The following table gives the volume per atom and formation energy of 8 crystals that contain potassium. Every value in it was calculated with PET-OMAD-S in UPET 0.3.1.

| crystal | structure | volume per atom (Å³) | formation energy (eV/atom) |
|---|---|---|---|
| K4Li4Se3S | I4mm | 23.090 | -1.230 |
| KW3 | Fm-3m | 17.138 | 1.709 |
| K2S | antifluorite | 32.879 | -1.086 |
| KC8 | Fddd | 12.431 | -0.070 |
| K2GeSnSb2 | P3m1 | 33.443 | -0.296 |
| KY2CuS4 | Cmcm | 21.955 | -1.729 |
| KCl | zinc blende | 42.117 | -1.872 |
| KYAl8 | C2/m | 20.929 | -0.067 |

If we sort the table by volume per atom, KC8 comes at one end with 12.431 Å³ and KCl at the other with 42.117 Å³. As a rough rule, the higher the formation energy, the smaller the volume per atom, with some exceptions. I would point to K2GeSnSb2 and KY2CuS4 as a case that goes against this. Although K2GeSnSb2 has the higher formation energy (-0.296 eV/atom, compared with -1.729 eV/atom), its volume per atom (33.443 Å³) is larger than that of KY2CuS4 (21.955 Å³).